# Carbon interstitials: density of states near the Fermi level and maximum shift of a host atom

The table lists density of states near the Fermi level and maximum shift of a host atom for 13 carbon interstitials, calculated with PBE in VASP 6.6.1.

\begin{tabular}{lrrrr}
\hline
crystal & crystal structure & defect & DOS within 0.4 eV of the Fermi level (states/eV per atom) & max. shift of a host atom (Å) \\
\hline
Be & hcp & C interstitial, cell of 37 atoms & 0.14 & 0.09 \\
HfTa4C5 & Immm & C interstitial, cell of 31 atoms & 0.28 & 0.32 \\
Zr2HfN3 & P-3m1 & C interstitial, cell of 37 atoms & 0.31 & 0.66 \\
TiAl6W & C2/m & C interstitial, cell of 25 atoms & 0.32 & 0.16 \\
Hf3TiN4 & I4/mmm & C interstitial, cell of 33 atoms & 0.33 & 0.85 \\
Ta2NbC3 & I4/mmm & C interstitial, cell of 31 atoms & 0.33 & 0.34 \\
CrPdO2 & R-3m & C interstitial, cell of 29 atoms & 0.34 & 0.14 \\
Al2Cu & C2/m & C interstitial, cell of 37 atoms & 0.34 & 0.20 \\
TiVC2 & R-3m & C interstitial, cell of 29 atoms & 0.36 & 0.48 \\
AgPb & CsCl type & C interstitial, cell of 33 atoms & 0.41 & 0.38 \\
NbMoN2 & P-6m2 & C interstitial, cell of 37 atoms & 0.45 & 0.63 \\
Fe & bcc & C interstitial, cell of 33 atoms & 0.88 & 0.34 \\
FeCoNi & I4mm & C interstitial, cell of 28 atoms & 1.06 & 0.12 \\
\hline
\end{tabular}

In this table, density of states near the Fermi level does not follow maximum shift of a host atom in any clear way. Crystals that contain nitrogen (3 of them) average 0.71 Å in maximum shift of a host atom. The remaining crystals average 0.26 Å.